**Exercise: comparing volume per atom and maximum atomic spin moment across crystals that contain cobalt**

Let us work through a set of 13 crystals that contain cobalt. Their volume per atom and maximum atomic spin moment were calculated with VASP at the PBE+U level and are listed below.

| crystal | structure | volume per atom (Å³) | max. spin moment of an atom (μB) |
|---|---|---|---|
| LiCoSnO4 | Imma | 11.0 | 0.0 |
| RbCo2Ag7O6 | C2/m | 16.2 | 2.5 |
| TiCo4SiO8 | P1 | 10.4 | 2.7 |
| Rb2CoP2O7 | Cc | 18.5 | 2.7 |
| CdCoF4 | I4_1/a | 12.9 | 2.8 |
| K3Co2NiF9 | R-3m | 15.1 | 2.8 |
| Cs2K2Co2O5 | P2_1/c | 21.2 | 2.8 |
| Cs2Co2Sb2O7 | C2/m | 21.5 | 2.9 |
| K2Co2Sb2O7 | C2/m | 19.1 | 2.9 |
| Rb2Co2Sb2O7 | C2/m | 20.0 | 2.9 |
| MnCoNi4O8 | F-43m | 10.4 | 4.0 |
| Mn7Cd4CoO16 | P-4m2 | 12.2 | 4.4 |
| EuCo3Si2 | Imma | 14.2 | 6.7 |

Comparing volume per atom with maximum atomic spin moment, we find no clear relation between the two in this table.